The table brings together 15 films that contain gallium and their band gap, electron affinity and surface energy, every figure the result of a calculation with r2SCAN, run in VASP 6.6.1.

```
crystal	crystal structure	film	band gap (eV)	electron affinity (eV)	surface energy (J/m²)
CsGaS2(001)	C2/c	8.3 Å	3.166	2.36	0.44
Ga4Sb3As(010)	Cm	4.3 Å	1.303	3.82	0.46
Ga3Sb2As(100)	I-4m2	4.2 Å	1.002	4.01	0.48
AlGa2As2P(010)	Imm2	4.0 Å	2.038	3.60	0.66
Ga3AlAs4(11-20)	P3m1	8.0 Å	1.758	3.77	0.66
Al3GaBiAs3(11-20)	R3m	6.2 Å	0.282	4.81	0.67
AlGaInAs3(010)	Imm2	10.3 Å	1.061	4.15	0.71
GaAs(110)	zinc blende	10.1 Å	1.056	4.11	0.73
AlGa2As3(010)	Imm2	6.0 Å	0.566	4.94	0.76
GaP(10-10)	wurtzite	6.6 Å	1.762	3.78	0.77
Al4GaP5(100)	Imm2	3.9 Å	2.606	3.63	0.81
AlGa3As2P2(010)	Cm	9.8 Å	1.179	4.29	0.85
GaInO3(11-20)	R3c	7.9 Å	1.893	5.23	1.42
YAl2GaN4(010)	C2/m	6.1 Å	1.427	2.39	1.88
AlGa2N3(100)	Imm2	4.7 Å	1.693	3.87	2.30
```

On the whole, crystals with a larger band gap have a smaller electron affinity, though the rule is not strict. The trend is not without exceptions. The band gap of GaInO3(11-20) is larger than that of Ga3Sb2As(100), 1.893 eV compared with 1.002 eV, but the electron affinity of GaInO3(11-20) is larger: 5.23 eV against 4.01 eV. The band gap spans the range from 0.282 eV for Al3GaBiAs3(11-20) to 3.166 eV for CsGaS2(001). If the table is split in two, the 9 crystals that contain arsenic average 1.138 eV in band gap, while the remaining ones average 2.091 eV.